### Maximum atomic spin moment and maximum gap near the Fermi level of point defects in crystals that contain silicon

Here we have 10 point defects in crystals that contain silicon, and for each one the maximum atomic spin moment and maximum gap near the Fermi level were calculated with LDA, using GPAW 26.7.0. The crystal structures were relaxed beforehand with PBE, and these calculations start from those structures.

```
crystal,crystal structure,defect,max. spin moment of an atom (μB),max. gap near the Fermi level (eV)
Ge2SiN4,I-42d,"Si vacancy, cell of 27 atoms",0.254,1.7
Si2GeO6,C2,4.17% H,0.206,2.1
Si2GeN4,I-42d,12.5% In,0.064,2.5
Si5GeN8,I-4,"Si vacancy (site 1 of 2), cell of 27 atoms",0.253,3.0
Si3N4,I-43d,"Si vacancy, cell of 27 atoms",0.232,3.4
Si3GeO8,C2,12.5% N,0.300,3.6
SiGeO4,Cc,25% Al,0.126,3.9
ZrHfSi2O8,I-4m2,25% B,0.133,4.0
Al2SiO5,P-1,"Al vacancy (site 3 of 4), cell of 31 atoms",0.304,4.9
SiO2,C2,25% Al,0.159,5.4
```

Of all the crystals here, the maximum atomic spin moment is largest for the Al vacancy in Al2SiO5 (0.304 μB) and smallest for Si2GeN4 with 12.5% In (0.064 μB). As far as this table goes, the maximum atomic spin moment and the maximum gap near the Fermi level have no clear connection.